### Calculated Fermi velocity and maximum atomic spin moment of crystals that contain manganese

This section reports calculated Fermi velocity and maximum atomic spin moment for 6 crystals that contain manganese. All values were obtained with BLYP as implemented in SIESTA 5.4.2. The atomic positions and cell parameters were fixed at the result of a preceding relaxation with PBEsol.

| crystal | mean Fermi velocity (×10⁵ m/s) | max. spin moment of an atom (μB) |
|---|---|---|
| MnNi2Sn (Heusler) | 4.389 | 3.5 |
| MnCoNiPd (Pmm2) | 2.801 | 3.3 |
| MnIr (CsCl type) | 3.389 | 3.3 |
| Mn2CoNi (P4/mmm) | 2.550 | 3.1 |
| MnAl (CsCl type) | 2.721 | 1.8 |
| V2MnFe (P4/mmm) | 2.610 | 0.8 |

There is a general tendency for the maximum atomic spin moment to be larger in crystals with a higher Fermi velocity. Not every pair follows the trend, however. MnAl has a higher Fermi velocity than Mn2CoNi, with 2.721 ×10⁵ m/s compared with 2.550 ×10⁵ m/s, but its maximum atomic spin moment of 1.8 μB is smaller than the 3.1 μB of Mn2CoNi. The Fermi velocity ranges from 2.550 ×10⁵ m/s for Mn2CoNi to 4.389 ×10⁵ m/s for MnNi2Sn.